## Maximum gap near the Fermi level and distance to the site's neighbours for point defects in crystals that contain gallium

This table lists maximum gap near the Fermi level and distance to the site's neighbours for 11 point defects in crystals that contain gallium. All values were calculated with PBEsol in VASP 6.6.1.

```
crystal     crystal structure                                                             defect  max. gap near the Fermi level (eV)  mean distance to neighbours (Å)
Al5GaN6                  P31m                                                           6.67% Cd                                2.99                            2.162
MgScGaO4                  R3m                                         In-doped, cell of 28 atoms                                2.69                            2.082
GaP                  wurtzite                                                           5.56% Zn                                1.31                            2.334
Al4GaP5                   I-4                                         Ge-doped, cell of 30 atoms                                1.16                            2.435
Al2GaP3                  Imm2  Si-doped, −2% biaxial strain in the (100) plane, cell of 30 atoms                                1.13                            2.266
GaInP2                  I-42d                                         Sn-doped, cell of 32 atoms                                0.87                            2.540
Ga2AsP                   P3m1                                         Si-doped, cell of 32 atoms                                0.73                            2.371
Al2GaSb3                I-4m2                                         Ge-doped, cell of 30 atoms                                0.63                            2.469
Al2GaIn4P7                R3m                                                           8.33% Zn                                0.60                            2.355
AlGaInP3                 P3m1                                         Pb-doped, cell of 24 atoms                                0.40                            2.646
Ga2In5P7                 Imm2                                         Pb-doped, cell of 28 atoms                                0.30                            2.690
```

The maximum gaps near the Fermi level mostly run against the distances to the site's neighbours. A crystal with a larger distance to the site's neighbours usually has a smaller maximum gap near the Fermi level. Sn-doped GaInP2 and Al2GaIn4P7 with 8.33% Zn are one exception to this. The distance to the site's neighbours of Sn-doped GaInP2 is larger (2.540 Å against 2.355 Å). Its maximum gap near the Fermi level is larger (0.87 eV against 0.60 eV). The maximum gap near the Fermi level ranges from 0.30 eV for Pb-doped Ga2In5P7 to 2.99 eV for Al5GaN6 with 6.67% Cd.